# Crystals that contain germanium: degree of spin polarisation near the Fermi level, net spin moment per atom and density of states near the Fermi level

Here we compare 12 crystals that contain germanium by their degree of spin polarisation near the Fermi level, net spin moment per atom and density of states near the Fermi level. All values come from calculations with PBEsol in VASP.

| crystal | structure | degree of spin polarisation (%) | net moment per atom (μB) | DOS within 0.2 eV of the Fermi level (states/eV per atom) |
|---|---|---|---|---|
| EuIrGe3 | I4mm | 72 | 1.342 | 1.1 |
| LaMnGe | P4/nmm | 71 | 0.609 | 0.8 |
| ErAl2Ge2 | P-3m1 | 93 | 0.479 | 2.3 |
| Fe2SiGe | P2_1 | 34 | 0.446 | 1.0 |
| CrFeSiGe | P2_1 | 13 | 0.329 | 0.9 |
| LaCoCuGe2 | I-4m2 | 37 | 0.194 | 0.7 |
| Ru4GeSn | P-6m2 | 28 | 0.193 | 1.4 |
| VNi2Pd3SiGe2 | Pm | 18 | 0.150 | 0.7 |
| V6AlGe | Pm-3 | 5 | 0.136 | 1.7 |
| GaCo3Ge2 | P6/mmm | 38 | 0.102 | 0.8 |
| Co3Ge2Te2 | R-3m | 24 | 0.068 | 1.0 |
| LaTiGe | P4/nmm | 3 | 0.045 | 1.3 |

The degree of spin polarisation near the Fermi level and the net spin moment per atom tend to rise together: a higher degree of spin polarisation near the Fermi level usually comes with a larger net spin moment per atom. GaCo3Ge2 runs against this tendency: its degree of spin polarisation near the Fermi level is higher than that of CrFeSiGe (38 % against 13 %), yet its net spin moment per atom is smaller (0.102 μB against 0.329 μB). A similar degree of spin polarisation near the Fermi level, 72 % for EuIrGe3 and 71 % for LaMnGe, does not bring a similar net spin moment per atom. The values are 1.342 μB and 0.609 μB.